**A data brief on films that contain phosphorus: mean nearest-neighbour distance, electron affinity, surface energy and minimum direct gap**

This brief collects calculated values of mean nearest-neighbour distance, electron affinity, surface energy and minimum direct gap for 7 films that contain phosphorus. All calculations were done with PBE+D3(BJ) in CP2K.

```
crystal               crystal structure    film  mean nearest-neighbour distance (Å)  electron affinity (eV)  surface energy (J/m²)  minimum direct gap (eV)
In5SbAs2P2(100)                    Imm2   4.4 Å                                 2.59                   3.528                   0.56                    1.544
Al2GaB3P3N3(10-10)                 P31m   9.6 Å                                 1.72                   3.599                   1.70                    1.653
AlGa2In3As3P3(10-10)               P31m  18.5 Å                                 2.46                   3.917                   0.56                    0.727
CaCd2P2(11-20)                    P-3m1   6.5 Å                                 2.67                   4.067                   1.06                    0.398
Al2AsP(11-20)                       R3m   7.9 Å                                 2.37                   4.213                   1.05                    1.591
Al2GaAs2P(010)                     Imm2  18.0 Å                                 2.39                   4.254                   1.01                    1.664
InP(110)                    zinc blende   6.3 Å                                 2.55                   4.570                   0.85                    1.174
```

On the whole, the mean nearest-neighbour distance and the minimum direct gap move in opposite directions: a larger mean nearest-neighbour distance mostly goes with a smaller minimum direct gap. The trend does not hold for In5SbAs2P2(100) and AlGa2In3As3P3(10-10). Although In5SbAs2P2(100) has a larger mean nearest-neighbour distance (2.59 Å versus 2.46 Å), its minimum direct gap is larger, at 1.544 eV compared with 0.727 eV.